For 8 crystals with the zinc-blende structure, the minimum direct gaps were calculated with B3PW91 in PySCF 2.15.1, and the results are collected below. Before these calculations, the structures were relaxed with PBE, which is not the method used for the values themselves. Unlike the other columns, the mean atomic mass is not calculated but taken from the chemical formula.

| crystal | minimum direct gap (eV) | mean atomic mass (u) |
|---|---|---|
| AlN | 5.931 | 20.49 |
| AlP | 4.453 | 28.98 |
| GaN | 2.988 | 41.87 |
| BAs | 4.562 | 42.87 |
| ZnS | 3.321 | 48.72 |
| GaP | 2.733 | 50.35 |
| GaAs | 1.141 | 72.32 |
| InP | 1.426 | 72.90 |

The minimum direct gap ranges from 1.141 eV for GaAs up to 5.931 eV for AlN. Crystals with a higher mean atomic mass tend to have a smaller minimum direct gap. One exception is BAs, which has a higher mean atomic mass than AlP (42.87 u against 28.98 u) but a larger minimum direct gap (4.562 eV against 4.453 eV).